## Elastic constant C13 and elastic constant C11 of crystals of space group R3m that contain nitrogen

For 12 crystals of space group R3m that contain nitrogen, the elastic constant C13 and elastic constant C11 shown below come from calculations with SevenNet-l3i5, run in SevenNet 0.13.0. The column for mean atomic mass is the exception here: it is read off the formula, not computed.

| crystal | mean atomic mass (u) | C13 (GPa) | C11 (GPa) |
|---|---|---|---|
| In4AsP2N | 76 | 37 | 96.0 |
| Al3InP2N2 | 36 | 67 | 122.1 |
| ZnSiN2 | 30 | 98 | 326.7 |
| Ti2GaN | 45 | 104 | 232.1 |
| Zr2Hf2CN2 | 83 | 131 | 349.8 |
| TiCrCN | 31 | 180 | 174.2 |
| HfVCN | 64 | 203 | 502.9 |
| HfTi3TaN5 | 57 | 216 | 398.1 |
| Zr2Hf3NO4 | 80 | 257 | 328.0 |
| TiWCN | 64 | 260 | 447.9 |
| Zr2VMo2N5 | 50 | 264 | 424.7 |
| TiMoCN | 42 | 294 | 482.5 |

Looking at elastic constant C11 alone, HfVCN leads with 502.9 GPa, and In4AsP2N trails with 96.0 GPa. As a rule, elastic constant C13 and elastic constant C11 rise together in this table.

Zr2VMo2N5 and HfVCN go against this tendency. Zr2VMo2N5 has the higher elastic constant C13 (264 GPa against 203 GPa), yet its elastic constant C11 is lower than that of HfVCN: 424.7 GPa compared with 502.9 GPa. A further case is TiCrCN set beside ZnSiN2. Here the higher elastic constant C13 belongs to TiCrCN, 180 GPa against 98 GPa, yet TiCrCN comes out with an elastic constant C11 of 174.2 GPa, which is lower than the 326.7 GPa of ZnSiN2. In the series TiCrCN 174.2 GPa, TiMoCN 482.5 GPa, TiWCN 447.9 GPa, only one element changes, moving down its group, yet the elastic constant C11 neither rises nor falls all the way.